For 8 crystals of three elements, the mean nearest-neighbour distance and density were computed at the PET-OMAD-S level in UPET 0.3.1 and are listed here. Unlike the other columns, the mean atomic mass followed directly from the formula.

| crystal | structure | mean nearest-neighbour distance (Å) | density (g/cm³) | mean atomic mass (u) |
|---|---|---|---|---|
| ZnPb2N2 | I4/mmm | 1.998 | 9.346 | 101.6 |
| WSiGe | C2/m | 2.607 | 11.134 | 94.9 |
| La4H3N3 | P2/m | 2.389 | 6.100 | 60.1 |
| BiSbTe4 | C2/m | 3.086 | 7.406 | 140.2 |
| Si5GeSn2 | R3m | 2.429 | 3.966 | 56.3 |
| YCuAs2 | P4/nmm | 2.648 | 6.934 | 75.6 |
| Al2B3N5 | C2 | 1.640 | 3.448 | 15.6 |
| Ti3GeO8 | Pmmm | 1.925 | 4.712 | 28.7 |

In most cases, the crystals with the higher mean atomic mass also showed the larger mean nearest-neighbour distance. The trend did not hold for ZnPb2N2 and Si5GeSn2: ZnPb2N2 had the higher mean atomic mass (101.6 u, against 56.3 u for Si5GeSn2), but its mean nearest-neighbour distance, 1.998 Å, was smaller than that of Si5GeSn2, 2.429 Å. The mean nearest-neighbour distance ranged from 1.640 Å for Al2B3N5 to 3.086 Å for BiSbTe4.